## Cobalt-doped crystals: change in volume per atom and distance to the site's neighbours

I ran MACE-MPA-0+D3(BJ) calculations in MACE for 9 cobalt-doped crystals, and the table collects the resulting change in volume per atom and distance to the site's neighbours.

| crystal | crystal structure | defect | change in volume (%) | mean distance to neighbours (Å) |
|---|---|---|---|---|
| Y2NiPdBi2 | R3m | Co-doped, cell of 24 atoms | −0.3 | 2.789 |
| ZrPtGe | half-Heusler | Co-doped, cell of 24 atoms | −1.8 | 2.543 |
| GaInSe2 | R3m | Co-doped, cell of 28 atoms | −1.0 | 2.386 |
| PtAs2 | Pa-3 | Co-doped, cell of 24 atoms | −2.0 | 2.363 |
| FeSe2 | Pnnm | Co-doped, cell of 24 atoms | 0.9 | 2.360 |
| Ga3InP4 | P-43m | Co-doped, cell of 32 atoms | −2.2 | 2.202 |
| SnO2 | P4_2/mnm | Co-doped, cell of 24 atoms | −2.8 | 1.971 |
| ZnGa2O4 | spinel | Co-doped, cell of 28 atoms | −0.9 | 1.947 |
| GeO2 | P4_12_12 | Co-doped, cell of 24 atoms | 3.3 | 1.805 |

The largest distance to the site's neighbours in the table belongs to Co-doped Y2NiPdBi2 (2.789 Å), and the smallest to Co-doped GeO2 (1.805 Å). For these crystals, knowing the distance to the site's neighbours does not help much in guessing the change in volume per atom. If you take only the 3 crystals that contain oxygen, their mean distance to the site's neighbours is 1.908 Å. For the others it is 2.441 Å. Compare Co-doped PtAs2 with Co-doped FeSe2: the distance to the site's neighbours is 2.363 Å versus 2.360 Å, nearly equal, but the change in volume per atom is −2.0 % versus 0.9 %.